# Crystals that contain vanadium: maximum atomic spin moment and degree of spin polarisation near the Fermi level

For 14 crystals that contain vanadium, the table gives the maximum atomic spin moment and degree of spin polarisation near the Fermi level. These are calculated values, obtained with LDA in FLEUR MaX-R8.1. We did not relax the structures with the same method: that step had already been done with rev-vdW-DF2. Unlike the other columns, the mean atomic mass needs no calculation of this kind, since the formula alone fixes it.

```
crystal    structure  mean atomic mass (u)  max. spin moment of an atom (μB)  degree of spin polarisation (%)
Ti2VSe4S2       P3m1                    59                              0.69                              6.5
ZrVSe2S2       P-3m1                    61                              0.81                             21.3
VSnSe2S2       P-3m1                    65                              0.90                             38.1
HfVSe2S2       P-3m1                    75                              0.73                             12.9
VWSe2S2         P3m1                    76                              0.37                             14.2
VSn2Se6        P-3m1                    85                              1.27                             65.8
VWSe4          P-6m2                    92                              0.55                             15.0
VReSe4         P-6m2                    92                              0.24                              7.7
V2SbTe2     P6_3/mmc                    96                              1.03                             10.9
V2Ge2Te5       P-3m1                    98                              1.95                             95.7
VPt2Se6        P-3m1                   102                              1.32                             68.6
VTe2          P6_3mc                   102                              0.23                              1.0
VGe2SbTe5       P3m1                   106                              2.04                             92.6
VPtTe2Se2       P2/m                   110                              1.31                             45.4
```

The degree of spin polarisation near the Fermi level is highest for V2Ge2Te5, at 95.7 %, and lowest for VTe2, at 1.0 %. In most of the table, the maximum atomic spin moment grows with the degree of spin polarisation near the Fermi level, so that a higher degree of spin polarisation near the Fermi level tends to come with a larger maximum atomic spin moment. VWSe4 and V2SbTe2 go against this. Although VWSe4 has the higher degree of spin polarisation near the Fermi level of the two (15.0 % and 10.9 %), its maximum atomic spin moment of 0.55 μB is smaller than the 1.03 μB of V2SbTe2. The same kind of exception appears with VWSe2S2 and Ti2VSe4S2. Here VWSe2S2 is the one with the higher degree of spin polarisation near the Fermi level, 14.2 % as opposed to 6.5 %, yet the maximum atomic spin moment of VWSe2S2, 0.37 μB, is smaller than the 0.69 μB found for Ti2VSe4S2.